## Calculated maximum atomic spin moment and gap between filled and empty levels of point defects in crystals that contain lead

This entry collects the maximum atomic spin moment and gap between filled and empty levels of 6 point defects in crystals that contain lead. The values are results of HSE06@PBE calculations performed with GPAW 26.7.0. Structural relaxation preceded these calculations and was carried out with r2SCAN.

| crystal | crystal structure | defect | max. spin moment of an atom (μB) | gap between filled and empty levels (eV) |
|---|---|---|---|---|
| PbF2 | Pnma | F vacancy (3-fold site), cell of 23 atoms | 0.1 | 0.73 |
| PbO | – | 25% Al, sheet | 0.2 | 1.14 |
| PbSb2S3O3 | Cm | Sn-doped, cell of 27 atoms | 0.2 | 0.96 |
| Pb2SO5 | C2/m | 25% In | 0.3 | 1.18 |
| PbCl2 | Pnma | 12.5% Sb | 0.3 | 1.56 |
| CaMo2PbO8 | I-4 | 12.5% Cl | 0.7 | 1.80 |

Of the crystals in the table, CaMo2PbO8 with 12.5% Cl has the largest gap between filled and empty levels, at 1.80 eV, and the F vacancy in PbF2 the smallest, at 0.73 eV. A tendency is apparent: the gap between filled and empty levels is mostly larger in those crystals where the maximum atomic spin moment is larger.